**Calculated ionisation energy and band gap of films with (100) faces**

We calculated the ionisation energy and band gap of 9 films with (100) faces with HSEsol. The calculations used VASP. The table gives the results. The crystal structures were relaxed with PBE beforehand.

| crystal | crystal structure | film | ionisation energy (eV) | band gap (eV) |
|---|---|---|---|---|
| AlGa2Sb3(100) | Imm2 | 6.6 Å | 5.15 | 0.677 |
| Al2SbAs(100) | P-4m2 | 19.1 Å | 5.38 | 1.251 |
| In2SbAs(100) | Pmn2_1 | 4.5 Å | 5.44 | 1.837 |
| AlGa2As3(100) | I-4m2 | 4.1 Å | 5.88 | 2.318 |
| PdPtS2(100) | P2/m | 9.2 Å | 6.24 | 1.115 |
| CuBiSCl2(100) | Cmcm | 8.0 Å | 6.36 | 1.971 |
| AuPS4(100) | I-4 | 9.8 Å | 6.59 | 1.378 |
| ZrTiO4(100) | I-4m2 | 5.9 Å | 7.77 | 4.109 |
| TiO2(100) | – | 9 Å, O at the surface | 8.82 | 3.926 |

Band gap and ionisation energy mostly rise together. A larger band gap usually comes with a higher ionisation energy. AlGa2As3(100) and AuPS4(100) go against this trend. The band gap of AlGa2As3(100) is larger (2.318 eV against 1.378 eV). Yet its ionisation energy is lower: 5.88 eV against 6.59 eV. On average, the band gap is 1.255 eV for the 3 crystals that contain antimony. For the rest, it is 2.470 eV. The band gap is largest for ZrTiO4(100), at 4.109 eV, and smallest for AlGa2Sb3(100), at 0.677 eV.